### Computed net spin moment per atom and volume per atom for crystals of four elements

Calculations with PBE+U, carried out in VASP, provide the net spin moment per atom and volume per atom of the 16 crystals of four elements listed in the table below.

| crystal | structure | net moment per atom (μB) | volume per atom (Å³) |
|---|---|---|---|
| NaYFe6O8 | R-3 | 0.000 | 12.1 |
| NaCoAs3O9 | Cc | 0.214 | 15.2 |
| MnFeSbO6 | P4_2nm | 0.889 | 10.9 |
| V2FeP2O10 | P2_1/c | 0.400 | 11.9 |
| CsLi7Fe2O6 | C2/m | 0.000 | 13.4 |
| CrCdB3O7 | Cmme | 0.000 | 9.0 |
| NiSnC2O6 | R-3 | 0.200 | 11.7 |
| NaLi3Mn4O8 | C2/m | 0.000 | 9.9 |
| BaAl2Ni2O7 | P-1 | 0.000 | 14.6 |
| VMn4CoO8 | P-1 | 0.571 | 11.8 |
| Mn4Sn2O9F2 | C2/m | 0.706 | 11.9 |
| SrNb2V2O9 | Aea2 | 0.000 | 14.7 |
| KFeMo2O8 | P-3m1 | 0.417 | 17.5 |
| Li2Gd2Fe5Cu3 | Pmmm | 0.348 | 15.1 |
| CaCr4Ni3O12 | Im-3 | 0.700 | 10.1 |
| K2CrAgF6 | Fm-3m | 0.300 | 16.4 |

For the crystals considered here, the net spin moment per atom and the volume per atom vary largely independently of each other.